Density and elastic constant C44 for crystals of space group P3m1 that contain antimony

This table holds calculated density and elastic constant C44 for 13 crystals of space group P3m1 that contain antimony. The calculations used MACE-MPA-0 as implemented in MACE 0.3.16.

| crystal | density (g/cm³) | C44 (GPa) |
|---|---|---|
| Cu3Au3Sn5Sb | 9.52 | 21.1 |
| CoCuSbAs | 8.01 | 25.0 |
| In4SbAsN2 | 6.04 | 9.5 |
| AlGa2SbAs2N2 | 5.43 | 14.4 |
| SrZn2SbAs | 5.41 | 12.6 |
| Ga3InSb4 | 5.38 | 21.0 |
| In3SbAs2 | 5.35 | 15.7 |
| AlGaIn2Sb4 | 5.14 | 18.9 |
| AlGa2InSb4 | 5.10 | 20.9 |
| AlGa3SbP3 | 4.05 | 32.3 |
| LiSbSe2 | 4.03 | 6.8 |
| Al3SbAsP | 3.53 | 28.6 |
| LiSbS2 | 3.01 | 11.5 |

No clear relation between the density and the elastic constant C44 is seen in this table. Cu3Au3Sn5Sb has the highest density in the table (9.52 g/cm³), and LiSbS2 has the lowest density (3.01 g/cm³). The density of AlGa3SbP3 and of LiSbSe2 is almost equal, 4.05 g/cm³ against 4.03 g/cm³. The elastic constant C44 is not: 32.3 GPa against 6.8 GPa.